## Calculated defect formation energy and outward shift of the neighbours for point defects in crystals that contain cadmium

This entry collects defect formation energy and outward shift of the neighbours of 18 point defects in crystals that contain cadmium, each obtained with PBEsol in the unnamed plane-wave code.

```
crystal       crystal structure                                                                 defect  defect formation energy (eV)  mean outward shift of neighbours (Å)
ZnCd2Hg2S5                   Cm                      Cd-on-Hg antisite (site 1 of 2), cell of 50 atoms                          -0.9                                -0.019
Cd3Te2Se                     C2                                    Se-on-Te antisite, cell of 24 atoms                          -0.3                                -0.133
Cd2SeS                   P4/mmm                                     Se-on-S antisite, cell of 32 atoms                           0.1                                 0.058
Cd6TeSe5                   P3m1                      Te-on-Se antisite (site 5 of 5), cell of 36 atoms                           0.4                                 0.135
CdHgSeS                    Pmm2                                    Se-on-Hg antisite, cell of 32 atoms                           1.8                                -0.010
KCd4P3                     R-3m    K vacancy, −3% biaxial strain in the (0001) plane, cell of 31 atoms                           1.9                                -0.034
ZnCd6Se3S4                  R3m                             Se vacancy (site 3 of 3), cell of 41 atoms                           2.5                                -0.525
MgCdTe2                    P3m1                   Te vacancy (next to 3 Cd and 1 Mg), cell of 35 atoms                           2.8                                -0.167
Zn3Cd2Te2S3                 R3m                             Zn vacancy (site 2 of 3), cell of 29 atoms                           3.0                                 0.109
MnCdTe2                      Cm                   Te vacancy (next to 1 Cd and 3 Mn), cell of 31 atoms                           3.1                                -0.403
MgZnCd2TeS3                  Pm              S vacancy (next to 1 Cd, 2 Mg and 1 Zn), cell of 31 atoms                           3.3                                -0.312
Zn2Cd3TeS4                I-4m2                             Cd vacancy (next to 4 S), cell of 29 atoms                           3.5                                -0.116
Li4Cd2SiGeO8                 Pm                              O vacancy (site 4 of 6), cell of 31 atoms                           3.6                                 0.091
Al4CdP4Se                   R3m                              P vacancy (site 3 of 4), cell of 39 atoms                           4.0                                -0.160
MgCdSiSnO6                   R3                                    Cd-on-Sn antisite, cell of 70 atoms                           4.7                                 0.099
ScInCdO4                    R3m                                           Cd vacancy, cell of 48 atoms                           5.5                                 0.095
MgZnCd2S4                    Pm  Mg vacancy, −1.2% biaxial strain in the (001) plane, cell of 31 atoms                           5.6                                -0.090
ZnAl3GaCdO8                 R3m                    O vacancy (next to 3 Al and 1 Zn), cell of 27 atoms                           6.0                                -0.060
```

- Among these crystals, the largest outward shift of the neighbours belongs to the Te-on-Se antisite in Cd6TeSe5 and the smallest outward shift of the neighbours to the Se vacancy in ZnCd6Se3S4.
- No clear link between defect formation energy and outward shift of the neighbours appears among these crystals.
- For the 4 crystals that contain oxygen, the mean outward shift of the neighbours comes to 0.056 Å, while the other crystals give -0.119 Å.